Calculated minimum direct gaps for crystals that contain selenium

Calculations with SCAN in GPAW 26.7.0 gave minimum direct gaps for 7 crystals that contain selenium, as tabulated below. Structural relaxation was done separately, with PBE, before these runs. The mean atomic mass column is derived from the formula and was not calculated.

```
crystal      structure  mean atomic mass (u)  minimum direct gap (eV)
HgPbSeS            R3m                129.71                     0.96
ZnCdTeSe          P3m1                 96.09                     0.97
Zr3HfSe8         P-4m2                 90.33                     0.70
Cs2Rb2Se3S3         Cm                 76.98                     1.33
Zn2SeS           P-4m2                 60.45                     1.94
BeCdSeS           P3m1                 58.11                     1.41
Al2SeS          Pmn2_1                 41.25                     2.02
```

Minimum direct gap is largest for Al2SeS (2.02 eV) and smallest for Zr3HfSe8 (0.70 eV). Mean atomic mass and minimum direct gap tend to move in opposite directions: where mean atomic mass is higher, minimum direct gap is usually smaller. The tendency does not hold for HgPbSeS and Zr3HfSe8. With mean atomic mass values of 129.71 u and 90.33 u, the minimum direct gap of HgPbSeS is larger: 0.96 eV against 0.70 eV.